We look at 10 crystals that contain chlorine in this table. The minimum optical phonon frequency, formation energy and volume per atom were calculated with PET-MAD-S 1.6, using UPET.

| crystal | min. optical phonon at Γ (cm⁻¹) | formation energy (eV/atom) | volume per atom (Å³) |
|---|---|---|---|
| Li4BN2Cl (P4/mmm) | 167.4 | −1.03 | 17.3 |
| Sc2PCl3 (P4/mmm) | 71.3 | −1.91 | 22.9 |
| Li2ICl (P3m1) | 59.4 | −1.77 | 26.2 |
| Na3Ag2Cl5 (R-3m) | 37.9 | −1.52 | 21.9 |
| PdPtCl8 (Imm2) | 35.0 | −0.46 | 22.7 |
| K4Br3Cl (Cmmm) | −50.6 | −2.08 | 30.4 |
| Na3BiSbCl9 (P3m1) | −54.7 | −1.42 | 34.0 |
| K2SnPbCl6 (P4/mmm) | −64.3 | −1.59 | 34.8 |
| KPbIBrCl (Pmmm) | −66.0 | −1.44 | 42.1 |
| ScP2S4Cl (P4/mmm) | −224.1 | −0.56 | 23.1 |

Li4BN2Cl has the highest minimum optical phonon frequency in the table, at 167.4 cm⁻¹. ScP2S4Cl has the lowest minimum optical phonon frequency, at −224.1 cm⁻¹. In most cases a larger volume per atom goes with a lower minimum optical phonon frequency. Compare Na3BiSbCl9 with ScP2S4Cl. The volume per atom is 34.0 Å³ for Na3BiSbCl9 and 23.1 Å³ for ScP2S4Cl. By the tendency, you would expect the opposite of what we find: the minimum optical phonon frequency of Na3BiSbCl9 is higher, −54.7 cm⁻¹ against −224.1 cm⁻¹. Sc2PCl3 and Na3Ag2Cl5 are another exception. Sc2PCl3 has the larger volume per atom (22.9 Å³ against 21.9 Å³). Yet its minimum optical phonon frequency is higher: 71.3 cm⁻¹ against 37.9 cm⁻¹. Compare Sc2PCl3 with ScP2S4Cl. The volume per atom is almost equal (22.9 Å³ and 23.1 Å³). The minimum optical phonon frequency is not: 71.3 cm⁻¹ for Sc2PCl3, −224.1 cm⁻¹ for ScP2S4Cl.

How should we read a negative phonon frequency? By convention it marks an imaginary frequency. So a negative entry in this table means the structure is unstable in its present form.